**Calculated maximum gap near the Fermi level and change in volume per atom for point defects in crystals that contain selenium**

The table lists maximum gap near the Fermi level and change in volume per atom for 12 point defects in crystals that contain selenium, calculated at the PBEsol level with the unnamed plane-wave code.

```
crystal      crystal structure                                            defect  max. gap near the Fermi level (eV)  change in volume (%)
IrSnSe                  P2_1/c                         P-doped, cell of 36 atoms                               0.275                -1.234
ZnSe                  wurtzite                                          12.5% As                               1.021                -0.403
Cd3SeS2                     Cm                        Te-doped, cell of 36 atoms                               0.721                 1.121
RuPSe                   P2_1/c                                          8.33% Te                               0.227                 2.223
AlCuSe2                  I-42d                        Zn-doped, cell of 40 atoms                               0.817                 1.629
ZnIn2Se4                   I-4  25% Cd, +0.75% biaxial strain in the (001) plane                               0.934                -1.547
Mg6Se5S                   C2/m                         P-doped, cell of 48 atoms                               1.651                 0.324
ZnCd5Hg2Se8                 Cm                                           6.25% I                               0.241                 2.628
NaCrSe2                   R-3m                        Sb-doped, cell of 28 atoms                               0.465                 1.463
GeSe2                    I-42d                        Si-doped, cell of 48 atoms                               1.345                -0.289
MgSe                  wurtzite                        Ca-doped, cell of 36 atoms                               2.510                 1.524
Pb2TeSe                    P-1                        As-doped, cell of 32 atoms                               0.311                -0.772
```

Knowing the maximum gap near the Fermi level of a crystal here says little about its change in volume per atom. The change in volume per atom of ZnCd5Hg2Se8 with 6.25% I, 2.628 %, is the largest change in volume per atom listed, while that of ZnIn2Se4 with 25% Cd, -1.547 %, is the smallest change in volume per atom.